Maximum gap near the Fermi level and maximum atomic spin moment for point defects in crystals that contain zinc

For 11 point defects in crystals that contain zinc, I calculated the maximum gap near the Fermi level and maximum atomic spin moment with PBE+D3(BJ), using SIESTA. The values are collected below. These values refer to structures relaxed beforehand with PBE.

| crystal | crystal structure | defect | max. gap near the Fermi level (eV) | max. spin moment of an atom (μB) |
|---|---|---|---|---|
| MgZn2Cd3S6 | Cm | S-on-Cd antisite (site 3 of 3), cell of 24 atoms | 0.5 | 0.85 |
| Mg5ZnO6 | P2/m | N-doped, cell of 24 atoms | 2.4 | 0.60 |
| Cs6ZnCdBr10 | I-42m | Cs interstitial, cell of 37 atoms | 2.3 | 0.49 |
| Li4ZnH3N3 | Imm2 | 16.7% C | 1.8 | 0.54 |
| ZnIn2S4 | spinel | Zn-on-In antisite, cell of 28 atoms | 1.1 | 0.11 |
| MgZnAl4O8 | F-43m | Al vacancy, cell of 27 atoms | 3.6 | 0.44 |
| ZnCO3 | R-3c | Sb-doped, cell of 30 atoms | 2.4 | 0.61 |
| MgZnSn4O10 | Amm2 | Ga-doped, cell of 48 atoms | 1.2 | 0.13 |
| MgZnO2 | P3m1 | Cu-doped, cell of 32 atoms | 1.0 | 0.56 |
| ZnSnO3 | R-3 | In-doped, cell of 40 atoms | 1.3 | 0.09 |
| MgZn2O3 | Cm | Mg vacancy (site 1 of 2), cell of 23 atoms | 1.5 | 0.43 |

Comparing the maximum gap near the Fermi level with the maximum atomic spin moment across the table, no consistent relation emerges. The maximum atomic spin moment ranges from 0.09 μB for In-doped ZnSnO3 to 0.85 μB for the S-on-Cd antisite in MgZn2Cd3S6.